For 14 crystals of space group R-3m, the minimum optical phonon frequency, Poisson's ratio and bulk modulus were obtained from MACE-MPA-0 calculations carried out in MACE 0.3.16, and the results are compiled below.

| crystal | min. optical phonon at Γ (cm⁻¹) | Poisson's ratio | bulk modulus (GPa) |
|---|---|---|---|
| LiInS2 | 138.31 | 0.241 | 54 |
| Zr5SnN8 | 35.08 | 0.339 | 154 |
| YSb5O12 | 53.44 | 0.272 | 94 |
| GaInN2 | 101.41 | 0.287 | 185 |
| Sc4GaN5 | 91.47 | 0.229 | 200 |
| In4CoAu | 58.23 | 0.324 | 70 |
| TiTaSi2 | 159.51 | 0.248 | 125 |
| Sr2HgB2O6 | 52.60 | 0.394 | 89 |
| NaCu3O2 | 36.45 | 0.458 | 71 |
| Ta2Al3Co | 95.55 | 0.259 | 179 |
| Mo3Sb2 | 52.20 | 0.352 | 94 |
| AuSbO2 | -104.43 | 0.403 | 74 |
| In2CN | 45.55 | 0.306 | 109 |
| FePd | 102.01 | 0.327 | 164 |

With 0.458, the Poisson's ratio of NaCu3O2 is the highest in the set. The lowest Poisson's ratio, 0.229, is calculated for Sc4GaN5. Crystals with a higher minimum optical phonon frequency tend to show a lower Poisson's ratio. An exception is provided by FePd and YSb5O12: FePd has the higher minimum optical phonon frequency (102.01 cm⁻¹ against 53.44 cm⁻¹), yet its Poisson's ratio is higher (0.327 against 0.272). Similar minimum optical phonon frequencies are obtained for YSb5O12 and Sr2HgB2O6 (53.44 cm⁻¹ against 52.60 cm⁻¹), whereas their Poisson's ratios are clearly distinct (0.272 against 0.394). Averaged over the 4 crystals that contain oxygen, the Poisson's ratio amounts to 0.382. The average over the rest of the table is 0.291. Negative entries in the table denote imaginary phonon frequencies, which indicate that the structure is not stable in this form.